# Crystals that contain arsenic: densities of states near the Fermi level

Listed below are 7 crystals that contain arsenic together with their densities of states near the Fermi level, as calculated in VASP 6.6.1 at the revTPSS level. We take the structures as relaxed with PBEsol, a separate method from the one behind the tabulated values. We include the mean atomic mass for comparison, but it is derived from the formula rather than from the calculations. Bear in mind that such calculations say nothing about whether each of these crystals can be made. Some are known only on paper.

```
crystal	mean atomic mass (u)	DOS within 0.2 eV of the Fermi level (states/eV per atom)
Al4AsPN2 (Pm)	30.2	0.08
Cs2AgAsBr6 (P4/mmm)	92.8	0.13
MgPbAsP (R3m)	84.4	0.17
Cd6SbAs3 (R-3m)	102.1	0.22
AlIn2AsN2 (P3m1)	59.9	0.24
MgGeAsP (R3m)	50.7	0.33
Cu3AsP (P-6m2)	59.3	0.76
```

Sorting the crystals by density of states near the Fermi level does not bring any clear order to the mean atomic mass.